Below are 11 gold-doped crystals with their substitution energy, change in volume per atom, distance to the site's neighbours and maximum gap near the Fermi level. Every value comes from an r2SCAN calculation in the unnamed plane-wave code.

| crystal | crystal structure | defect | substitution energy (eV) | change in volume (%) | mean distance to neighbours (Å) | max. gap near the Fermi level (eV) |
|---|---|---|---|---|---|---|
| CdP2 | Pna2_1 | Au-doped, cell of 24 atoms | 1.026 | -1.7 | 2.4775 | 1.474 |
| CdSiP2 | I-42d | Au-doped, cell of 40 atoms | 1.069 | -0.8 | 2.4556 | 1.137 |
| SrCd2AsP | P4mm | Au-doped, cell of 30 atoms | 0.583 | -0.7 | 3.0775 | 1.242 |
| Mg2Zn4Te3S3 | Cm | Au-doped, cell of 36 atoms | 1.891 | -0.3 | 2.7114 | 1.078 |
| CdAs2 | I4_122 | Au-doped, cell of 24 atoms | 1.351 | 0.3 | 2.6755 | 0.577 |
| ZnS | R3m | Au-doped, cell of 30 atoms | 3.080 | 0.8 | 2.4540 | 2.137 |
| Ti2AlPt2P | R3m | Au-doped, cell of 24 atoms | 2.542 | 1.2 | 2.6326 | 0.897 |
| Si2N2O | Cmc2_1 | Au-doped, cell of 40 atoms | 10.542 | 1.4 | 2.0467 | 3.600 |
| Rb2MnS2 | Ibam | Au-doped, cell of 30 atoms | 2.234 | 2.0 | 2.7646 | 1.864 |
| LiNbO3 | R3c | Au-doped, cell of 40 atoms | 5.739 | 3.2 | 2.5513 | 2.588 |
| Bi2SeO2 | I4/mmm | Au-doped, cell of 25 atoms | 2.086 | 6.3 | 2.5482 | 0.900 |

The highest substitution energy belongs to Au-doped Si2N2O (10.542 eV), the lowest substitution energy to Au-doped SrCd2AsP (0.583 eV). Crystals with a higher substitution energy mostly have a larger change in volume per atom as well. Au-doped ZnS and Au-doped Bi2SeO2 go against the tendency. With 3.080 eV against 2.086 eV, the substitution energy of Au-doped ZnS is higher, while its change in volume per atom, 0.8 %, is smaller than that of Au-doped Bi2SeO2, 6.3 %. The energies below are for neutral defects, measured against the pure elements as the source and sink of atoms.